**Crystals of four elements: effective electron mass and minimum direct gap**

Calculated effective electron mass and minimum direct gap of 9 crystals of four elements (MS2, VASP). All calculations used structures relaxed earlier with LDA. The mean atomic mass is not calculated but follows from the formula.

```
crystal      structure  mean atomic mass (u)  electron mass (mₑ)  minimum direct gap (eV)
BaHf2PbO6       P4/mmm                  79.8                0.77                    3.858
Cs2CdSe2O6        R-3m                  57.5                0.67                    4.591
Sc2GaInO6        P-3m1                  37.0                0.30                    2.588
Be2Cd2SeS3        Pmm2                  52.2                0.24                    1.946
Mg2Cd2SeS3        Pmm2                  56.1                0.22                    2.198
CsPbBr2Cl       P4/mmm                 107.1                0.19                    1.480
Zn2Cd2SeS3        Pmm2                  66.3                0.16                    1.605
Ga3In2As3P2        R3m                  72.6                0.07                    0.970
Cd2Hg2SeS3        Pmm2                 100.1                0.05                    0.346
```

Where the effective electron mass is larger, the minimum direct gap is mostly larger as well. BaHf2PbO6 is an exception: its effective electron mass is larger than that of Cs2CdSe2O6 (0.77 mₑ against 0.67 mₑ), yet its minimum direct gap is smaller (3.858 eV against 4.591 eV). At 4.591 eV, the minimum direct gap of Cs2CdSe2O6 is the largest minimum direct gap in the table. At 0.346 eV, that of Cd2Hg2SeS3 is the smallest minimum direct gap.